# Calculated interlayer binding energy and mean nearest-neighbour distance for sheets that contain gallium

Below are interlayer binding energy and mean nearest-neighbour distance of 6 sheets that contain gallium. They come from PET-OMAD-S+D3(BJ) calculations run in UPET.

| crystal | form | binding energy of the two layers (J/m²) | mean nearest-neighbour distance (Å) |
|---|---|---|---|
| GaS | parallel, S over S | 0.2985 | 2.3161 |
| GaInS2 | parallel, S over In | 0.4411 | 2.4178 |
| GaSe | turned 180°, Se over a hollow | 0.4783 | 2.4285 |
| GaInSe2 | turned 180°, Se over Ga | 0.4776 | 2.5366 |
| GaInTeSe | parallel, Se over a hollow | 0.4974 | 2.6097 |
| GaInTe2 | turned 180°, Te over In | 0.4969 | 2.6576 |

For the interlayer binding energy, GaS marks the low end of the table and GaInTeSe the high end. Sorting by the mean nearest-neighbour distance roughly sorts the crystals by the interlayer binding energy as well, in the same direction. GaInSe2 and GaSe go against the tendency. The mean nearest-neighbour distance is larger for GaInSe2, at 2.5366 Å against 2.4285 Å. Its interlayer binding energy is still lower, at 0.4776 J/m² against 0.4783 J/m². The mean interlayer binding energy is 0.4844 J/m² among the 3 crystals that contain selenium. It is 0.4122 J/m² among the others.